Computed surface energy, band gap and work function of films that contain aluminium

For 17 films that contain aluminium we calculated the surface energy, band gap and work function with PBE in Quantum ESPRESSO, and the table collects the results.

```
crystal         crystal structure    film  surface energy (J/m²)  band gap (eV)  work function (eV)
Sc4AlN5(100)                 C2/m   9.1 Å                  3.313           0.00                 3.4
TiTaAlC(11-20)                R3m   4.6 Å                  2.474           0.00                 3.8
Ti2AlN(11-20)            P6_3/mmc   7.5 Å                  2.225           0.00                 3.3
AlCo(110)               CsCl type  18.1 Å                  2.114           0.00                 4.9
AlGaCoRu(110)                P4mm   4.2 Å                  1.992           0.00                 4.7
TaAlCoRu(110)                P4mm   6.6 Å                  1.973           0.00                 4.7
AlFe(110)               CsCl type  16.3 Å                  1.870           0.00                 4.6
Al2Ni(001)                   Immm   8.0 Å                  1.571           0.00                 4.1
Al3NiRu(110)                 I4mm   8.7 Å                  1.558           0.00                 4.6
AlNiCu(11-20)                P3m1   5.4 Å                  1.431           0.00                 4.2
Al2Pt(100)                 I4/mcm   6.1 Å                  1.395           0.00                 3.8
YAlPd(10-10)                P-62m  18.6 Å                  1.371           0.00                 3.0
Al4CuRu(100)               P4/nmm   6.2 Å                  1.319           0.00                 4.3
Al6Co(010)                   Immm   7.5 Å                  1.132           0.00                 4.1
Y2AlGe2Sn(100)               C2/m  15.6 Å                  1.052           0.00                 3.0
Al3Ag(010)                   C2/m   8.9 Å                  0.808           0.00                 4.0
AlAg(10-11)                  R-3m  10.2 Å                  0.788           0.00                 4.0
```

If you scan the surface energy column, the top value belongs to Sc4AlN5(100) with 3.313 J/m² and the bottom value to AlAg(10-11) with 0.788 J/m². The surface energy and the work function seem unrelated for these crystals, at least in any way the table makes clear. Take Al2Pt(100) and YAlPd(10-10), with surface energy values of 1.395 J/m² and 1.371 J/m². Those are nearly the same, but the work function comes out as 3.8 eV for Al2Pt(100) and 3.0 eV for YAlPd(10-10).